Calculated values of densities of states near the Fermi level for crystals of three elements

In the table that follows, 11 crystals of three elements are listed together with their densities of states near the Fermi level. These values were not measured but calculated, with r2SCAN+rVV10 in VASP. The atomic positions and cells had been relaxed with r2SCAN before the present calculations were made. No calculation was needed for the mean atomic mass, which was obtained from the formula of each crystal.

| crystal | DOS within 0.2 eV of the Fermi level (states/eV per atom) | mean atomic mass (u) |
|---|---|---|
| Si4GeC3 (Amm2) | 0.09 | 28 |
| Al2CoCu (Cmme) | 0.11 | 44 |
| NiPtSi2 (P4mm) | 0.24 | 77 |
| CaPd2As2 (I4/mmm) | 0.36 | 81 |
| AgSnPb (Fmmm) | 0.38 | 145 |
| Hg4SeS3 (C2/m) | 0.40 | 122 |
| Li2InNi (F-43m) | 0.45 | 47 |
| NbW2Mo3 (Cmm2) | 0.45 | 125 |
| Co3SiSn3 (Cm) | 0.53 | 80 |
| Ni4GeSn (P-6m2) | 0.59 | 71 |
| Ca4AlBi (P4mm) | 0.65 | 66 |

The density of states near the Fermi level ranged from 0.09 states/eV per atom for Si4GeC3 to 0.65 states/eV per atom for Ca4AlBi. Between the density of states near the Fermi level and the mean atomic mass, no clear relation could be made out for these crystals. For the 3 crystals that contain tin, the mean density of states near the Fermi level was 0.50 states/eV per atom. For the rest of the table it was 0.34 states/eV per atom.